## Properties of crystals that contain germanium: band gap and maximum zone-centre phonon frequency without LO shift

Listed here are 9 crystals that contain germanium together with their band gap and maximum zone-centre phonon frequency without LO shift. All values were obtained from LDA calculations carried out in VASP 6.6.1.

| crystal | structure | band gap (eV) | max. phonon at Γ, no LO shift (cm⁻¹) |
|---|---|---|---|
| ZrTiGe2O6 | I4mm | 1.44 | 856.05 |
| Ba2GeO4 | I4/mmm | 2.67 | 533.16 |
| OsGe | P2_13 | 0.33 | 314.83 |
| TiTaGe2 | Amm2 | 0.00 | 320.79 |
| Si3Ge | P3m1 | 0.27 | 494.29 |
| GeC | rock salt | 0.00 | 193.72 |
| TiPtGe | half-Heusler | 0.87 | 252.92 |
| SiGe | Pmna | 0.33 | 490.98 |
| MnCrGe2 | Heusler | 0.00 | 236.91 |

In most cases, a crystal with a larger band gap than another also has the higher maximum zone-centre phonon frequency without LO shift of the two. Against this tendency, the maximum zone-centre phonon frequency without LO shift of TiPtGe is lower than that of Si3Ge, 252.92 cm⁻¹ as opposed to 494.29 cm⁻¹, even though TiPtGe has the larger band gap of the two (0.87 eV as opposed to 0.27 eV).